Calculated band gap, volume per atom and density of crystals of space group P6_3mc

The table below gives the band gap, volume per atom and density of 9 crystals of space group P6_3mc, calculated with LDA in SIESTA.

| crystal | band gap (eV) | volume per atom (Å³) | density (g/cm³) |
|---|---|---|---|
| MoN | 0.000 | 9.73 | 9.38 |
| HgS | 0.000 | 25.13 | 7.69 |
| SnTeSe | 0.000 | 27.36 | 6.58 |
| CdZnS2 | 1.444 | 21.44 | 4.68 |
| MgTe | 2.453 | 32.85 | 3.84 |
| TiSi2C3 | 1.066 | 11.06 | 3.50 |
| MgSe | 2.584 | 25.99 | 3.30 |
| MgO | 3.544 | 11.73 | 2.85 |
| MgS | 3.350 | 22.41 | 2.09 |

The largest volume per atom in the table belongs to MgTe, at 32.85 Å³, and the smallest to MoN, at 9.73 Å³. Within this set of crystals, the band gap cannot be read off from the volume per atom. With LDA, calculated volumes are generally slightly below the measured values, so the densities come out slightly high.